### Table of surface energy and mean nearest-neighbour distance for films with (100) faces

Entries: 11 films with (100) faces. For each, surface energy and mean nearest-neighbour distance as calculated with PET-MAD-S 1.6 (UPET 0.3.1).

\begin{tabular}{lrrrr}
\hline
crystal & crystal structure & film & surface energy (J/m²) & mean nearest-neighbour distance (Å) \\
\hline
Co2C(100) & Pnnm & 8.6 Å & 2.77 & 1.86 \\
IrRu(100) & C2/m & 13.2 Å & 2.48 & 2.63 \\
IrWO4(100) & Cmmm & 6.6 Å & 1.85 & 1.92 \\
WP2(100) & C2/m & 11.2 Å & 1.58 & 2.41 \\
HfO2(100) & P4\_2/mnm & 9.7 Å & 1.55 & 2.00 \\
Ir2B3(100) & C2/m & 15.7 Å & 1.36 & 1.98 \\
Ti2SeS(100) & Imm2 & 4.9 Å & 1.31 & 2.47 \\
Si2GeC(100) & P-4m2 & 5.2 Å & 1.31 & 2.06 \\
LaAl4(100) & I4/mmm & 6.5 Å & 1.04 & 2.75 \\
Cd5SeS4(100) & Imm2 & 6.2 Å & 0.47 & 2.50 \\
Pb5Se2S3(100) & Imm2 & 8.6 Å & 0.28 & 2.76 \\
\hline
\end{tabular}

In most rows a larger mean nearest-neighbour distance goes with a lower surface energy. Exception: IrRu(100) has the larger mean nearest-neighbour distance (2.63 Å vs 1.98 Å for Ir2B3(100)), but its surface energy is higher (2.48 J/m² vs 1.36 J/m²). Of all entries, Pb5Se2S3(100) has the largest mean nearest-neighbour distance and Co2C(100) the smallest (2.76 Å and 1.86 Å).